Change in volume per atom, density of states near the Fermi level and distance to the site's neighbours in a set of point defects in crystals that contain nitrogen

The table below lists the change in volume per atom, density of states near the Fermi level and distance to the site's neighbours of 13 point defects in crystals that contain nitrogen, calculated with PBE in Quantum ESPRESSO.

| crystal | crystal structure | defect | change in volume (%) | DOS within 0.4 eV of the Fermi level (states/eV per atom) | mean distance to neighbours (Å) |
|---|---|---|---|---|---|
| ZrHf3N4 | Pm-3m | Mo-doped, cell of 32 atoms | -1.05 | 0.32 | 2.277 |
| Hf3NbN4 | Pm-3m | Mo-doped, cell of 32 atoms | -0.79 | 0.39 | 2.270 |
| Ga4In2As3N3 | P3m1 | 16.7% C | -0.65 | 0.16 | 2.175 |
| ZrTiN | Cmmm | O-doped, cell of 24 atoms | 0.00 | 0.56 | 2.174 |
| Zr2Hf2CN3 | R3m | 16.7% O | 0.12 | 0.32 | 2.326 |
| TaMoN | P4/nmm | O-doped, cell of 24 atoms | 0.29 | 0.29 | 2.272 |
| WN | WC type | Ta-doped, cell of 36 atoms | 0.30 | 0.52 | 2.199 |
| TiN | rock salt | W-doped, cell of 32 atoms | 0.40 | 0.42 | 2.152 |
| Hf2CrN3 | P-3m1 | 25% Zr | 0.62 | 0.32 | 2.283 |
| Nb3W2C2N3 | P3m1 | 25% B | 0.88 | 0.26 | 2.252 |
| Ta6CN2 | P-31m | F-doped, cell of 27 atoms | 1.52 | 0.40 | 2.306 |
| TaMoN2 | P6_3/mmc | 25% O | 2.26 | 0.29 | 2.349 |
| TiMoN | I-4m2 | 25% C, +0.8% biaxial strain in the (001) plane | 2.30 | 0.70 | 2.108 |

Of all crystals listed, TiMoN with 25% C shows the largest change in volume per atom (2.30 %). At the other end of the range stands Mo-doped ZrHf3N4, with -1.05 %. For the crystals considered here, the change in volume per atom and the density of states near the Fermi level vary largely independently of each other. Although the change in volume per atom of TaMoN2 with 25% O (2.26 %) is close to that of TiMoN with 25% C (2.30 %), the two differ clearly in density of states near the Fermi level, with 0.29 states/eV per atom against 0.70 states/eV per atom. For the rest of the table the mean change in volume per atom is 0.13 %, whereas for the 3 crystals that contain molybdenum it is 1.62 %.